**Table of density, minimum direct gap and mean nearest-neighbour distance for crystals that contain arsenic**

Calculated density, minimum direct gap and mean nearest-neighbour distance are given for 17 crystals that contain arsenic. The calculations used TPSS and were run in VASP. The mean atomic mass requires no calculation beyond the formula of each crystal.

| crystal | structure | density (g/cm³) | minimum direct gap (eV) | mean nearest-neighbour distance (Å) | mean atomic mass (u) |
|---|---|---|---|---|---|
| SrCd2As2 | P-3m1 | 5.869 | 0.226 | 2.840 | 92.46 |
| AlGa2SbAs2 | I-4m2 | 4.816 | 0.356 | 2.518 | 73.01 |
| Sb2As2Te5Se | Pm | 6.047 | 0.380 | 2.813 | 111.03 |
| Al2In2SbAs3 | Pm | 4.729 | 0.468 | 2.541 | 78.77 |
| Tl3AsSe3 | R3m | 7.428 | 0.571 | 2.756 | 132.14 |
| AlBAs2 | R3m | 4.196 | 0.595 | 2.196 | 46.91 |
| Ga5As4P | Cm | 4.964 | 0.690 | 2.435 | 67.93 |
| B6Sb5As | P3m1 | 5.892 | 0.703 | 2.227 | 62.38 |
| AlB3As4 | P-43m | 4.594 | 0.886 | 2.173 | 44.89 |
| BaPbAsI | Pmm2 | 4.401 | 0.949 | 3.066 | 136.59 |
| BaPbAsBr | Pmm2 | 4.305 | 1.161 | 2.988 | 124.84 |
| MgSiAs2 | I-42d | 3.528 | 1.232 | 2.438 | 50.56 |
| Al2GaAsP2 | P3m1 | 3.354 | 1.753 | 2.392 | 43.43 |
| Cs3SbAsBr9 | P3m1 | 3.894 | 2.221 | 2.957 | 93.90 |
| Al3As2P | P3m1 | 3.240 | 2.383 | 2.422 | 43.63 |
| BiAsO4 | I-4 | 3.822 | 3.436 | 1.807 | 57.98 |
| AlAsO4 | I-4 | 2.674 | 4.530 | 1.712 | 27.65 |

In this table the mean nearest-neighbour distance is largest for BaPbAsI and smallest for AlAsO4, with values of 3.066 Å and 1.712 Å. In general, the mean atomic mass is higher where the mean nearest-neighbour distance is larger. The relation is a tendency, not a rule. The tendency does not hold for Al2GaAsP2 compared with BiAsO4. With a larger mean nearest-neighbour distance (2.392 Å, against 1.807 Å for BiAsO4), Al2GaAsP2 has a lower mean atomic mass, 43.43 u against 57.98 u. One more exception is given by Cs3SbAsBr9 and Tl3AsSe3. Although the mean nearest-neighbour distance of Cs3SbAsBr9 is larger (2.957 Å compared with 2.756 Å), the mean atomic mass of Cs3SbAsBr9 is lower (93.90 u compared with 132.14 u).